## Calculated change in volume per atom, distance to the site's neighbours and maximum gap near the Fermi level of point defects in crystals that contain phosphorus

Each row holds one of 6 point defects in crystals that contain phosphorus, together with its change in volume per atom, distance to the site's neighbours and maximum gap near the Fermi level. The values come from PBEsol calculations run in the unnamed plane-wave code.

| crystal | crystal structure | defect | change in volume (%) | mean distance to neighbours (Å) | max. gap near the Fermi level (eV) |
|---|---|---|---|---|---|
| ZrP2S6 | P4_2/m | Sn-doped, cell of 36 atoms | 3.544 | 2.4220 | 1.5 |
| Be3P2 | Ia-3 | Al-doped, cell of 40 atoms | 1.682 | 2.3318 | 0.7 |
| MgGeP2 | I-42d | As-doped, cell of 32 atoms | 0.693 | 2.5051 | 1.3 |
| Cd2Si2As3P | C2 | Au-doped, cell of 32 atoms | -0.809 | 2.5101 | 0.7 |
| BaCuSi2P3 | P2_1/m | Na-doped, cell of 42 atoms | -1.178 | 3.2858 | 0.2 |
| CdSiP2 | I-42d | 25% Ga | -2.147 | 2.4114 | 0.7 |

Crystals with a larger maximum gap near the Fermi level mostly have a larger change in volume per atom as well, though the rule does not hold for every pair. Against this tendency, As-doped MgGeP2 has a larger maximum gap near the Fermi level than Al-doped Be3P2 (1.3 eV against 0.7 eV) but a smaller change in volume per atom (0.693 % against 1.682 %). Of all entries, Sn-doped ZrP2S6 has the largest change in volume per atom (3.544 %) and CdSiP2 with 25% Ga the smallest (-2.147 %). Of the entries, 3 contain silicon. Their mean change in volume per atom is -1.378 %, while the remaining crystals average 1.973 %.